# Crystals that contain platinum: density and mean nearest-neighbour distance

Table contents: density and mean nearest-neighbour distance of 11 crystals that contain platinum, from PET-OMAD-S calculations performed with UPET 0.3.1.

```
crystal         structure  density (g/cm³)  mean nearest-neighbour distance (Å)
Ba2NiPtSe6          P-3m1             6.84                                2.619
PdPt2Te6              R-3             9.70                                2.705
Co2PdPtSi2          P-4m2             9.89                                2.319
Ni3Pd2PtSi3          Amm2             9.98                                2.347
PdPtSbP              P3m1            10.45                                2.581
Cu2Pt        antifluorite            11.45                                2.476
Pt2Ge3               Pnma            11.69                                2.494
PdPt3SiGe3             Pm            12.35                                2.466
LaPt2B             P6_222            12.98                                2.357
CuPt                 P4mm            16.26                                2.574
Pt3Rh5             I4/mmm            16.29                                2.706
```

Mean nearest-neighbour distance varies independently of density across the listed crystals, as far as the table shows. The mean nearest-neighbour distance ranges from 2.319 Å for Co2PdPtSi2 to 2.706 Å for Pt3Rh5.